Using CP2K with optB88-vdW, mean nearest-neighbour distance and density were calculated for 10 crystals of space group Pm-3m. The table gives the results. No calculation lies behind the mean atomic mass. It is fixed by the composition in the formula.

```
crystal   mean nearest-neighbour distance (Å)  mean atomic mass (u)  density (g/cm³)
CsRb3H4                                 3.039                  49.2            2.908
Ca3SbN                                  2.631                  51.2            3.703
Sc3SnB                                  2.517                  52.9            4.369
Sr3CdO4                                 2.543                  54.9            5.543
BaSr3O4                                 2.648                  58.0            5.189
LaSc3As4                                2.862                  71.7            5.075
Ca4Te3S                                 3.110                  71.9            3.970
ZrRu3C                                  2.225                  81.3            9.725
La3InN                                  2.798                 109.1            6.564
CdPb3Se4                                3.087                 131.2            7.410
```

A higher mean atomic mass tends to come with a higher density in this set. Not every pair fits. Ca4Te3S has 71.9 u for the mean atomic mass and Sr3CdO4 has 54.9 u, but the density of Ca4Te3S (3.970 g/cm³) is lower than that of Sr3CdO4 (5.543 g/cm³). Density is mean atomic mass over volume per atom. For Ca4Te3S the atoms are heavier, but the volume per atom is 30.1 Å³ against 16.4 Å³ for Sr3CdO4. This larger volume makes Ca4Te3S the less dense crystal. Between CsRb3H4 (2.908 g/cm³) and ZrRu3C (9.725 g/cm³) lies the whole spread of density in this table.